### Calculated gap between filled and empty levels, maximum shift of a host atom and outward shift of the neighbours for oxygen vacancies

This entry holds the gap between filled and empty levels, maximum shift of a host atom and outward shift of the neighbours of 12 oxygen vacancies, as calculated with r2SCAN in VASP 6.6.1.

| crystal | crystal structure | defect | gap between filled and empty levels (eV) | max. shift of a host atom (Å) | mean outward shift of neighbours (Å) |
|---|---|---|---|---|---|
| ZrHf2TiO8 | Cmmm | O vacancy (next to 2 Hf and 1 Zr), cell of 23 atoms | 0.38 | 0.036 | -0.01 |
| Al2CO | P-6m2 | O vacancy, cell of 31 atoms | 1.77 | 0.060 | -0.03 |
| Al4GeO8 | C2/m | O vacancy (next to 2 Al and 1 Ge), cell of 25 atoms | 3.05 | 0.266 | -0.04 |
| Ta2O5 | Cm | O vacancy (site 8 of 11), cell of 41 atoms | 1.76 | 0.171 | -0.04 |
| ZrO2 | P4_2/nmc | O vacancy, cell of 23 atoms | 1.33 | 0.086 | -0.06 |
| MgZnO2 | R-3m | O vacancy, cell of 27 atoms | 3.00 | 0.243 | -0.07 |
| ZnSb2O4 | P4_2/mbc | O vacancy (next to 2 Sb and 1 Zn), cell of 27 atoms | 1.42 | 0.218 | -0.08 |
| GaInCu2O4 | P-3m1 | O vacancy (next to 1 Cu and 3 Ga), cell of 31 atoms | 1.04 | 0.440 | -0.13 |
| MgZn5O6 | C222 | O vacancy (next to 4 Zn), cell of 23 atoms | 2.07 | 0.203 | -0.18 |
| MgZn2O3 | R3 | O vacancy (site 3 of 4), cell of 23 atoms | 2.03 | 0.254 | -0.20 |
| MgZn2Cd3O6 | P3m1 | O vacancy (site 3 of 6), cell of 35 atoms | 0.18 | 0.311 | -0.24 |
| Si3GeO8 | C2 | O vacancy (site 1 of 4), cell of 23 atoms | 5.22 | 0.770 | -0.29 |

- Crystals with a larger outward shift of the neighbours tend to have a smaller maximum shift of a host atom, though not in every case.
- The tendency does not hold for the O vacancy in Al4GeO8 and the O vacancy in MgZn5O6. Although the O vacancy in Al4GeO8 has the larger outward shift of the neighbours, -0.04 Å compared with -0.18 Å, its maximum shift of a host atom of 0.266 Å is larger than the 0.203 Å of the O vacancy in MgZn5O6.
- Comparing the O vacancy in GaInCu2O4 with the O vacancy in MgZn2O3 gives one more exception. The maximum shift of a host atom of the O vacancy in GaInCu2O4 is larger than that of the O vacancy in MgZn2O3 (0.440 Å and 0.254 Å), even though the O vacancy in GaInCu2O4 has the larger outward shift of the neighbours (-0.13 Å and -0.20 Å).
- The O vacancy in ZrHf2TiO8 has the largest outward shift of the neighbours here, at -0.01 Å, and the O vacancy in Si3GeO8 the smallest, at -0.29 Å.